Fermi velocity and mean nearest-neighbour distance for a set of crystals of three elements

Calculated with vdW-DF-C09 in SIESTA 5.4.2, the Fermi velocity and mean nearest-neighbour distance of 8 crystals of three elements are summarized in the following table. The column of mean atomic masses follows from the composition alone and required no calculation.

```
crystal  structure  mean Fermi velocity (×10⁵ m/s)  mean atomic mass (u)  mean nearest-neighbour distance (Å)
InCu2Ag      F-43m                            13.1                  87.4                                2.702
HgSnS2      P4/mmm                             7.9                  95.9                                2.799
LaInAg2    Heusler                             6.1                 117.4                                3.083
NiAuBi2      P-3m1                             6.0                 168.4                                2.740
InPN2         P3m1                             4.8                  43.5                                1.829
TiZnNi2    Heusler                             3.6                  57.7                                2.510
CrCdO2      P4/mmm                             2.5                  49.1                                2.077
TaNbP2        P3m1                             2.2                  84.0                                2.410
```

A larger mean nearest-neighbour distance is, for most entries, accompanied by a higher mean atomic mass. For HgSnS2 and NiAuBi2, the trend does not hold: the mean nearest-neighbour distance is 2.799 Å for HgSnS2 and 2.740 Å for NiAuBi2, whereas the mean atomic mass is 95.9 u and 168.4 u, respectively, so the mean atomic mass of HgSnS2 is lower. InCu2Ag and NiAuBi2 have nearly the same mean nearest-neighbour distance (2.702 Å and 2.740 Å) but clearly different mean atomic masses (87.4 u and 168.4 u).